# Calculated density and formation energy for crystals that contain tin

The density and formation energy given below were computed for 14 crystals that contain tin at the WC level, with SIESTA 5.4.2 used for all runs.

```
crystal                    density (g/cm³)  formation energy (eV/atom)
SnAs (rock salt)                       6.7                     -0.1202
AlSn2N (P6_3/mmc)                      6.2                      0.2459
GeSnO4 (I4_1md)                        6.3                     -1.5774
GeSnSe2 (R-3m)                         5.9                     -0.4006
Cu3Sn (Pmmn)                           9.1                      0.0067
SiGe2Sn (Cm)                           4.8                      0.0516
CuAu2Sn (Heusler)                     13.8                      0.0033
ZnAg2SnS4 (Aem2)                       4.8                     -0.3819
BaSnO3 (cubic perovskite)              7.0                     -2.3255
Si4Sn (R3m)                            3.3                      0.1172
ZnAg2SnS4 (Ama2)                       4.8                     -0.3701
SnPb3O (Pm-3m)                         9.9                     -0.3798
NbSnPb2O6 (I4/m)                       8.6                     -1.8477
Ag3Sn (Imm2)                          10.0                      0.0077
```

When formation energy is compared with density, no clear pattern is found for these crystals. The density of ZnAg2SnS4 (Aem2) (4.8 g/cm³) and that of SnPb3O (9.9 g/cm³) differ clearly, even though their formation energy is almost the same (-0.3819 eV/atom and -0.3798 eV/atom).

Whether each of these crystals can be made is not settled by calculations like these, and some exist only on paper.